**Computed density of states near the Fermi level and change in volume per atom of selected point defects in crystals that contain copper**

Below are the density of states near the Fermi level and change in volume per atom of 14 point defects in crystals that contain copper, each obtained from an r2SCAN calculation in the unnamed code.

```
crystal        crystal structure                      defect  DOS within 0.4 eV of the Fermi level (states/eV per atom)  change in volume (%)
ScInCu                  P6_3/mmc  Nb-doped, cell of 36 atoms                                                       0.58                -1.107
Cu3SbSe4                   I-42m                    16.7% Pb                                                       0.53                 7.706
TiAlCu2                  Heusler  Nb-doped, cell of 32 atoms                                                       0.44                 0.543
BaZnCuAs2                  I-4m2                      20% Ni                                                       0.38                -0.886
Al2Cu                     I4/mcm                     6.25% V                                                       0.36                 0.820
Cu6PtAs                    Fm-3m  Cd-doped, cell of 32 atoms                                                       0.35                 1.127
CuAu5Sn6                   P-3m1                      20% Zn                                                       0.34                -0.825
Cu3Sn                   P6_3/mmc                    16.7% Mn                                                       0.31                 3.619
CuPdSi2Ge2                   R3m  Ga-doped, cell of 24 atoms                                                       0.30                 0.293
Cu                           fcc                    6.25% Be                                                       0.29                -1.502
Co2CuS4                   spinel  Ga-doped, cell of 28 atoms                                                       0.28                 1.676
CdCu2SnTe2Se2               Fmm2  As-doped, cell of 32 atoms                                                       0.28                -1.523
Al4CuPt3                      R3                      25% Sn                                                       0.27                 8.067
SrCuO2                    P4/mmm                    8.33% Al                                                       0.16                 0.147
```

Of all entries, Al4CuPt3 with 25% Sn shows the largest change in volume per atom (8.067 %) and As-doped CdCu2SnTe2Se2 the smallest change in volume per atom (-1.523 %). No trend links the change in volume per atom to the density of states near the Fermi level among the listed crystals.